Using the unnamed code at the PBE level, the mean nearest-neighbour distance and density were worked out for 11 crystals of four elements, as the table shows. No calculation was needed for the mean atomic mass, which followed from each formula.

| crystal | mean nearest-neighbour distance (Å) | density (g/cm³) | mean atomic mass (u) |
|---|---|---|---|
| Na2MgC2O6 (R-3) | 1.5612 | 2.6 | 17.30 |
| Si8Ge3Sn2C3 (P3m1) | 2.2018 | 3.9 | 44.75 |
| Sr3Zr2NbO9 (P-3m1) | 2.2195 | 5.3 | 45.48 |
| Sr3ZrNb2O9 (P-3m1) | 2.2047 | 5.5 | 45.59 |
| HfTi2NbSi4 (Pmmm) | 2.6286 | 6.3 | 59.93 |
| ScBiSeO2 (Cmcm) | 2.3467 | 7.0 | 72.98 |
| BaCuRuAs2 (I-4m2) | 2.6520 | 6.9 | 90.36 |
| LiLa2MgAg4 (P4/mmm) | 3.1467 | 6.4 | 92.57 |
| HfTiSbP (P3m1) | 2.5917 | 8.1 | 94.77 |
| AuGe2SbTe5 (P3m1) | 2.9485 | 7.2 | 122.44 |
| PdPtSnBi (P3m1) | 2.7879 | 11.8 | 157.30 |

Crystals with a higher mean atomic mass mostly had a larger mean nearest-neighbour distance as well. Not every pair followed this tendency. HfTiSbP had the higher mean atomic mass (94.77 u against 90.36 u for BaCuRuAs2), yet its mean nearest-neighbour distance was smaller: 2.5917 Å against 2.6520 Å. The expected order also failed to hold for PdPtSnBi and LiLa2MgAg4. It was PdPtSnBi that had the higher mean atomic mass, 157.30 u against 92.57 u, but the mean nearest-neighbour distance of PdPtSnBi was smaller, 2.7879 Å against 3.1467 Å for LiLa2MgAg4. Among these crystals, LiLa2MgAg4 had the largest mean nearest-neighbour distance, at 3.1467 Å, and Na2MgC2O6 the smallest, at 1.5612 Å.

Because PBE usually overestimates volumes slightly, the densities it gives are usually a little low.